For 17 crystals of three elements, the minimum direct gap and effective electron mass were calculated with PBE+D3(BJ) in CP2K 2026.2 and collected in the table below. The geometries used here came from an earlier relaxation with r2SCAN. Unlike the other columns, the mean atomic mass was derived from the formula rather than calculated.

```
crystal,structure,minimum direct gap (eV),electron mass (mₑ),mean atomic mass (u)
Al2In3Sb5,C2,0.4,0.025,101
Cd3Se2S,R3,0.7,0.079,88
Al2Ga3Sb5,C2,0.6,0.037,87
K2PbBr6,P4/mnc,0.8,0.384,85
CsCu2Br3,Cmcm,1.5,0.324,83
K2TeBr6,P4/mnc,2.4,0.618,76
K2SnBr6,P4/mnc,1.5,0.454,75
K2GeBr6,P4/mnc,0.9,0.458,70
LiInSe2,I-42d,1.6,0.213,70
Al2B3Sb5,C2,1.3,0.297,70
AlGa4As5,R3m,0.6,0.040,68
Al3SbAs2,I-4m2,1.2,0.141,59
LiInS2,I-42d,2.2,0.297,46
Ge5SnN8,R-3m,1.4,0.175,42
Si11GeN16,P1,4.5,0.665,22
MgSiO3,P2_1/c,4.9,0.421,20
B3PN2,Imm2,0.9,0.329,15
```

Of the crystals listed, Si11GeN16 had the largest effective electron mass, 0.665 mₑ, and Al2In3Sb5 had the smallest effective electron mass, 0.025 mₑ. Crystals with a larger minimum direct gap tended to have a larger effective electron mass as well. An exception was LiInSe2: its minimum direct gap of 1.6 eV was larger than the 0.9 eV of K2GeBr6, yet its effective electron mass, 0.213 mₑ, was smaller than that of K2GeBr6, 0.458 mₑ. The effective electron mass decreased at every step along K2GeBr6 0.458 mₑ, K2SnBr6 0.454 mₑ, K2PbBr6 0.384 mₑ, in which only one element changed, moving down its group.